## Calculated band gap and effective hole mass of crystals that contain oxygen

For each of 6 crystals that contain oxygen, the table shows the band gap and effective hole mass. These figures were computed with PBE, using Quantum ESPRESSO 7.5. The structures come from an earlier relaxation with PBEsol.

| crystal | band gap (eV) | hole mass (mₑ) |
|---|---|---|
| YAlGaInO6 (R3) | 2.888 | 2.2 |
| HfTiPb2O6 (P4mm) | 2.505 | 0.5 |
| Ba2ScNbO6 (Pmm2) | 1.259 | 1.6 |
| HfGeO4 (P-42_1m) | 2.636 | 1.9 |
| YNbO4 (P-1) | 3.301 | 1.9 |
| HfSiGe2O8 (Cmmm) | 2.374 | 1.7 |

Where the effective hole mass is larger, the band gap is mostly larger too. YAlGaInO6 and YNbO4 go against this. Although YAlGaInO6 has the larger effective hole mass of the two (2.2 mₑ and 1.9 mₑ), its band gap of 2.888 eV is smaller than the 3.301 eV of YNbO4. The band gap ranges from 1.259 eV for Ba2ScNbO6 to 3.301 eV for YNbO4.